Table of maximum atomic spin moment, volume per atom and formation energy for crystals that contain rhodium

The maximum atomic spin moment, volume per atom and formation energy of 6 crystals that contain rhodium were obtained from PBE calculations run in the unnamed plane-wave code, and the results are tabulated here.

| crystal | structure | max. spin moment of an atom (μB) | volume per atom (Å³) | formation energy (eV/atom) |
|---|---|---|---|---|
| Co6Ni5Rh | P3m1 | 1.76 | 11.3 | 0.027 |
| Mn2In3Rh2Sb | Pm | 3.31 | 18.3 | -0.060 |
| Co2NiRhP2 | P-62m | 0.45 | 11.7 | -0.455 |
| Mn2Rh2Bi3Sb | Pm | 3.70 | 22.2 | -0.068 |
| Mn2Rh2Pb3Sb | Pm | 3.53 | 21.5 | 0.026 |
| Cs4PtRhF12 | P-3m1 | 0.55 | 20.3 | -2.208 |

The calculated volume per atom was largest for Mn2Rh2Bi3Sb (22.2 Å³) and smallest for Co6Ni5Rh (11.3 Å³). Where the maximum atomic spin moment was larger, the volume per atom was usually larger too.

Co6Ni5Rh and Co2NiRhP2 went against this. With a maximum atomic spin moment of 1.76 μB, Co6Ni5Rh exceeded Co2NiRhP2, at 0.45 μB, yet the volume per atom of Co6Ni5Rh was 11.3 Å³ and thus smaller than the 11.7 Å³ of Co2NiRhP2. The 3 crystals that contain antimony had a mean volume per atom of 20.7 Å³, the others one of 14.4 Å³.

These calculations did not establish that all of the crystals can be made. Some of them have been described only on paper.